# Results for crystals that contain tin: density and mean nearest-neighbour distance

We calculated the density and mean nearest-neighbour distance of 12 crystals that contain tin with RPBE, using VASP 6.6.1. The results are collected in the table. The mean atomic mass in the table was taken from the formula, not calculated.

| crystal | density (g/cm³) | mean atomic mass (u) | mean nearest-neighbour distance (Å) |
|---|---|---|---|
| Pd3Sn (Cu3Au type) | 10.78 | 109.49 | 2.8788 |
| CuAuSn2 (Pnnm) | 9.28 | 124.48 | 2.7490 |
| Sr2HfSnO6 (P4/m) | 6.63 | 56.84 | 2.2121 |
| SnC (P6_3mc) | 6.44 | 65.36 | 2.2189 |
| ZrSnO3 (cubic perovskite) | 5.78 | 51.59 | 2.2738 |
| Sn2TeS (P4/mmm) | 5.44 | 99.27 | 3.1095 |
| TiSnO4 (Cmmm) | 5.35 | 38.43 | 2.0166 |
| SiGe2Sn (R3m) | 4.55 | 73.01 | 2.5165 |
| Si5SnC2 (Cm) | 3.47 | 35.39 | 2.0635 |
| Si3Sn (R3m) | 3.43 | 50.74 | 2.4465 |
| Si6SnC (P-42m) | 3.21 | 37.40 | 2.1894 |
| Ti2SnO6 (C222) | 2.63 | 34.49 | 1.8417 |

The largest mean nearest-neighbour distance in the table was found for Sn2TeS, at 3.1095 Å. The smallest mean nearest-neighbour distance was that of Ti2SnO6, at 1.8417 Å. On the whole, the mean nearest-neighbour distance tended to be larger where the mean atomic mass was higher. CuAuSn2 and Sn2TeS went against the tendency. The mean atomic mass was higher for CuAuSn2 (124.48 u) than for Sn2TeS (99.27 u), while the mean nearest-neighbour distance of CuAuSn2 (2.7490 Å) was smaller than that of Sn2TeS (3.1095 Å). Likewise, Sr2HfSnO6 had a higher mean atomic mass than Si3Sn, 56.84 u as opposed to 50.74 u, while the mean nearest-neighbour distance of Sr2HfSnO6 was smaller than that of Si3Sn, 2.2121 Å as opposed to 2.4465 Å.

With RPBE, volumes usually come out slightly too large and densities slightly too low.